Using LAMMPS 22 Jul 2025 and rigid-ion Morse, we calculated the volume per atom and Debye temperature of 10 crystals of space group R3, and the table that follows lists them for each crystal.

```
crystal,volume per atom (Å³),elastic Debye temperature (K)
MgZn5O6,11.7,393.9
ScAl3O6,9.2,839.3
Mg2ZrSiO6,10.5,639.7
MgTi2NiO6,10.5,655.2
Mg3ZnSi2Sn2O12,10.3,573.3
ScAlO3,10.1,763.7
Cr3FeO6,9.7,727.4
Zr2FeCuO6,11.4,524.0
Ca2TiSnO6,12.9,556.9
LiAlSn2O6,10.6,538.6
```

Crystals with a larger volume per atom tend to have a lower Debye temperature. You can see an exception in Ca2TiSnO6 and Zr2FeCuO6: Ca2TiSnO6 has the larger volume per atom of the two, 12.9 Å³ compared with 11.4 Å³, and still its Debye temperature (556.9 K) is higher than that of Zr2FeCuO6 (524.0 K).